This table lists bulk modulus, elastic constant C44 and elastic constant C11 for 19 crystals with the cubic perovskite structure, all calculated with PBEsol in VASP.

| crystal | bulk modulus (GPa) | C44 (GPa) | C11 (GPa) |
|---|---|---|---|
| KPbCl3 | 25 | 3 | 60 |
| BaLiH3 | 42 | 45 | 95 |
| CaLiH3 | 51 | 52 | 139 |
| CsMgF3 | 71 | 52 | 111 |
| BaCuF3 | 78 | 1 | 104 |
| BaLiF3 | 80 | 49 | 141 |
| RbZnF3 | 80 | 38 | 130 |
| KPtF3 | 83 | 4 | 135 |
| CsSbO3 | 128 | 97 | 246 |
| YAlRh3 | 135 | 12 | 305 |
| CaSnO3 | 162 | 71 | 321 |
| PbZrO3 | 170 | 64 | 327 |
| RbNbO3 | 188 | 105 | 397 |
| RuPbO3 | 189 | 61 | 301 |
| SrTaO3 | 200 | 54 | 416 |
| LaNbO3 | 204 | 14 | 375 |
| LaAlO3 | 209 | 160 | 364 |
| AgWO3 | 241 | 24 | 468 |
| CuWO3 | 243 | 3 | 490 |

Roughly speaking, crystals with a higher elastic constant C11 tend to have a higher bulk modulus too. One exception is CaLiH3 against BaCuF3: CaLiH3 has the higher elastic constant C11 (139 GPa versus 104 GPa), but its bulk modulus is lower, 51 GPa versus 78 GPa. Of the crystals listed, 10 contain oxygen. Their bulk modulus averages 193 GPa, against 72 GPa for the remaining ones.